For 9 crystals of space group P4_2/mnm, we calculated the minimum direct gaps with PBE, using CP2K. The results are collected in the table below. Before these calculations, the structures had been relaxed with PBEsol. No calculation was needed for the mean atomic mass, which is given by the formula.

| crystal | mean atomic mass (u) | minimum direct gap (eV) |
|---|---|---|
| Na3AuO3 | 44.8 | 2.13 |
| MgTa2O6 | 53.6 | 3.01 |
| CaTa2O6 | 55.3 | 2.72 |
| Ga3Fe | 66.3 | 0.64 |
| Na3AgO3 | 32.1 | 1.62 |
| Na3CuO3 | 25.8 | 1.36 |
| SnO2 | 50.2 | 0.91 |
| Ta2CdO6 | 63.4 | 2.86 |
| MgF2 | 20.8 | 6.96 |

For these crystals, knowing the mean atomic mass tells you little about the minimum direct gap.